Results for point defects in crystals that contain aluminium: gap between filled and empty levels and defect formation energy

The table below lists the gap between filled and empty levels and defect formation energy of 9 point defects in crystals that contain aluminium, all calculated with PBE in Quantum ESPRESSO.

| crystal | crystal structure | defect | gap between filled and empty levels (eV) | defect formation energy (eV) |
|---|---|---|---|---|
| ZnAl2O4 | spinel | Al vacancy, cell of 27 atoms | 0.00 | 11.3 |
| Al3GaO6 | R3 | Al-on-Ga antisite, cell of 40 atoms | 4.73 | -3.0 |
| AlGa2As2P | I-4m2 | Ga vacancy, +2% biaxial strain in the (001) plane, cell of 29 atoms | 0.00 | 3.9 |
| Al3Ga2InN6 | P3m1 | Ga-on-Al antisite (site 1 of 3), cell of 36 atoms | 1.29 | 1.8 |
| GaAlN2 | P3m1 | Al-on-Ga antisite (site 2 of 2), cell of 32 atoms | 2.74 | -1.9 |
| Sc2AlN3 | P2/m | Al-on-Sc antisite (site 2 of 3), cell of 24 atoms | 0.71 | 1.6 |
| LaYAl2O6 | R32 | Y-on-Al antisite, cell of 40 atoms | 4.65 | 1.1 |
| ZnAl4CdO8 | F-43m | H interstitial, cell of 29 atoms | 0.00 | 2.9 |
| AlGaInN3 | P3m1 | Ga-on-Al antisite (site 1 of 2), cell of 36 atoms | 0.59 | 1.7 |

On the whole, the gap between filled and empty levels and the defect formation energy move in opposite directions: a larger gap between filled and empty levels tends to come with a lower defect formation energy. The Ga-on-Al antisite in Al3Ga2InN6 and the Al-on-Sc antisite in Sc2AlN3 go the other way. Although the gap between filled and empty levels of the Ga-on-Al antisite in Al3Ga2InN6 (1.29 eV) is larger than that of the Al-on-Sc antisite in Sc2AlN3 (0.71 eV), the defect formation energy of the Ga-on-Al antisite in Al3Ga2InN6 (1.8 eV) is higher than that of the Al-on-Sc antisite in Sc2AlN3 (1.6 eV).